This table holds calculated density and volume per atom for 6 crystals that contain selenium. The method was PBEsol, and the program was CP2K. The mean atomic mass is not a calculated result but follows from the formula.

```
crystal           density (g/cm³)  mean atomic mass (u)  volume per atom (Å³)
WSnSe5 (I4mm)               3.578                 99.63                  46.2
Ge3Sn2Te4Se (Cm)            6.094                104.47                  28.5
Sn4Se3S (Pm-3m)             5.788                 92.98                  26.7
Cu2ZnSnSe4 (I-4)            5.587                 78.38                  23.3
CdSe (NiAs type)            6.856                 95.69                  23.2
HfVSe4 (Cmmm)               6.519                 90.89                  23.2
```

- Where the density is higher, the volume per atom is mostly smaller.
- The tendency fails for Ge3Sn2Te4Se and Cu2ZnSnSe4: density 6.094 g/cm³ against 5.587 g/cm³, volume per atom 28.5 Å³ against 23.3 Å³. The crystal with the higher density, Ge3Sn2Te4Se, has the larger volume per atom.
- The higher density of Ge3Sn2Te4Se compared with Cu2ZnSnSe4, despite its larger volume per atom, comes from heavier atoms: a mean atomic mass of 104.47 u against 78.38 u.